The mean nearest-neighbour distance, effective electron mass and density shown here for 13 crystals that contain chlorine were obtained by calculation, with PBE+D3(BJ) as the method and Quantum ESPRESSO as the program.

```
crystal             mean nearest-neighbour distance (Å)  electron mass (mₑ)  density (g/cm³)
Au2BrCl (I-4m2)                                   2.353               0.205              8.1
BiSeCl (Pnma)                                     2.839               0.337              6.5
Bi2S2ICl (Pmn2_1)                                 2.775               0.382              6.5
Bi4S4ICl3 (Pm)                                    2.753               0.422              6.2
Bi4SeS3Cl4 (Pm)                                   2.752               0.465              6.2
InAgCl4 (C2/m)                                    2.562               0.474              4.0
Cs2TeBr3Cl3 (Fmm2)                                2.898               0.517              3.9
ZnCd2Cl6 (C2/m)                                   2.550               0.377              3.9
MgCd2Cl6 (P-31m)                                  2.551               0.404              3.5
HgH4C4N2Cl2 (C2/m)                                1.478               1.950              3.4
SnCl4 (P2/c)                                      2.420               0.753              3.1
Ca2H2BrCl (P4mm)                                  2.501               0.680              3.1
Mg2CdCl6 (P-31m)                                  2.529               0.484              3.0
```

As a rule, though not a strict one, the crystals with a higher density are those with a smaller effective electron mass. One exception is Bi4S4ICl3 compared with ZnCd2Cl6. Although the density of Bi4S4ICl3 is higher, at 6.2 g/cm³ against 3.9 g/cm³, its effective electron mass of 0.422 mₑ is larger than the 0.377 mₑ of ZnCd2Cl6. No crystal in the table exceeds HgH4C4N2Cl2 in effective electron mass, which reaches 1.950 mₑ there, and none falls below Au2BrCl, at 0.205 mₑ.